Table of crystals of three elements with their mean nearest-neighbour distance and Debye temperature

The following table collects calculated mean nearest-neighbour distance and Debye temperature for 7 crystals of three elements. We obtain them with PBEsol in VASP 6.6.1.

| crystal | mean nearest-neighbour distance (Å) | elastic Debye temperature (K) |
|---|---|---|
| ZrBeSi (P6_3/mmc) | 2.3619 | 670 |
| YSc4N5 (C2/m) | 2.2206 | 818 |
| Pb4SeS3 (Pmmm) | 2.9571 | 225 |
| KAgBr2 (P4/mmm) | 3.0266 | 163 |
| Al2CoNi (Cmmm) | 2.4577 | 521 |
| Al2AsP (Pmn2_1) | 2.3899 | 435 |
| LiSbS2 (R-3m) | 2.6865 | 334 |

In most cases, a crystal with a higher Debye temperature shows a smaller mean nearest-neighbour distance. The tendency does not hold for Al2CoNi and Al2AsP. Although Al2CoNi has a higher Debye temperature (521 K against 435 K), its mean nearest-neighbour distance is larger than that of Al2AsP (2.4577 Å against 2.3899 Å).